Listed below are 6 crystals that contain oxygen together with their formation energy and net spin moment per atom. These quantities were computed with PBE+U, and the calculations were run in VASP 6.6.1. The column for mean atomic mass is derived from the composition of each crystal rather than from the calculations.

```
crystal     structure  formation energy (eV/atom)  net moment per atom (μB)  mean atomic mass (u)
MgVOF3         C222_1                       -3.27                       0.3                  24.7
K2SrV2O7       I4/mmm                       -2.50                       0.0                  31.6
NaNiGe2O6        C2/c                       -1.81                       0.1                  32.3
NaGdTiO4         Pbcm                       -3.35                       1.0                  41.7
Sr2LuV3O8        P4mm                       -2.95                       0.0                  45.1
Cs2Na3CoO4       Ibam                       -1.48                       0.0                  45.8
```

The table shows a tendency for the net spin moment per atom to decrease as the formation energy increases, such that crystals with a higher formation energy mostly have a smaller net spin moment per atom. NaNiGe2O6 and Sr2LuV3O8 do not follow the tendency. The formation energy is -1.81 eV/atom for NaNiGe2O6 and -2.95 eV/atom for Sr2LuV3O8, so higher for NaNiGe2O6, while the net spin moment per atom of NaNiGe2O6 (0.1 μB) is larger than that of Sr2LuV3O8 (0.0 μB).